**Work function and density of states near the Fermi level for a set of films with (100) faces that contain molybdenum**

This table holds calculated work function and density of states near the Fermi level for 8 films with (100) faces that contain molybdenum. The calculations used PBE and were run in CP2K.

| crystal | crystal structure | film | work function (eV) | DOS within 0.2 eV of the Fermi level (states/eV per atom) |
|---|---|---|---|---|
| Nb2Mo3(100) | – | 13 Å, Mo at the surface | 4.04 | 0.74 |
| WMoSi2As2(100) | – | 8 Å, As at the surface | 4.84 | 0.73 |
| Nb3W4Mo11(100) | – | 8 Å, W at the surface | 4.10 | 0.82 |
| WMoSi4(100) | Cmmm | 6.8 Å | 4.35 | 0.64 |
| TiMo(100) | Cmmm | 11.1 Å | 3.61 | 1.35 |
| Ta2NbMo3(100) | – | 10 Å, Nb at the surface | 3.78 | 1.32 |
| NbMo5(100) | – | 8 Å, Mo at the surface | 3.50 | 0.83 |
| MoSiGe(100) | I4mm | 9.8 Å | 4.67 | 0.56 |

Of all crystals listed, TiMo(100) has the highest density of states near the Fermi level (1.35 states/eV per atom) and MoSiGe(100) the lowest (0.56 states/eV per atom). A larger work function tends to go with a lower density of states near the Fermi level. This is a tendency, not a strict rule. The tendency does not hold for WMoSi2As2(100) and WMoSi4(100). Here WMoSi2As2(100) has the larger work function, 4.84 eV against 4.35 eV, but a higher density of states near the Fermi level, 0.73 states/eV per atom against 0.64 states/eV per atom. Averaged over the 3 crystals that contain silicon, the density of states near the Fermi level is 0.64 states/eV per atom. Over the remaining crystals it is 1.01 states/eV per atom.